Using GPAW and LDA, we calculated the band gaps for 10 crystals of space group I-42d that contain selenium, and the table shows the results. The crystal structures were relaxed beforehand with PBE, a different method from the one used for these values. The mean atomic mass is not a calculated result. It follows directly from each crystal's formula.

```
crystal  band gap (eV)  mean atomic mass (u)
SiSe2            2.314                 62.01
HfSe2            1.887                112.14
GeSe2            1.491                 76.86
SnSe2            1.105                 92.22
AlAgSe2          0.871                 73.20
AlCuSe2          0.713                 62.12
GaCuSe2          0.000                 72.80
GaAgSe2          0.000                 83.88
InAgSe2          0.000                 95.16
InCuSe2          0.000                 84.08
```

In this set, the mean atomic mass does not follow the band gap in any obvious way.